## Table of minimum direct gap and volume per atom for crystals that contain lanthanum

This table covers 11 crystals that contain lanthanum. For each of them it gives the minimum direct gap and volume per atom. The values come from LAK calculations run in VASP 6.6.1.

```
crystal    structure  minimum direct gap (eV)  volume per atom (Å³)
LaZrNO2         Pmma                    1.849                 14.84
La2MgO4       I4/mmm                    3.077                 13.87
RbLaS2          R-3m                    3.345                 31.37
Ba2LaNbO6      Fm-3m                    3.592                 17.03
LiLaMo2O8        I-4                    3.958                 13.68
LaIO          P4/nmm                    3.982                 28.15
KLaO2           R-3m                    4.259                 18.92
NaLaHf2O6     P4/mmm                    4.592                 13.78
La2MgSiO6        R-3                    4.736                 11.28
NaLaO2          R-3m                    4.958                 16.34
La2TeO6          R-3                    5.070                 14.96
```

- Sorted by minimum direct gap, the table starts with LaZrNO2 at 1.849 eV. It ends with La2TeO6 at 5.070 eV.
- The minimum direct gaps and the volumes per atom of these crystals appear unrelated.
- A similar minimum direct gap does not imply a similar volume per atom. LiLaMo2O8 has 3.958 eV and LaIO has 3.982 eV. The volumes per atom are 13.68 Å³ and 28.15 Å³.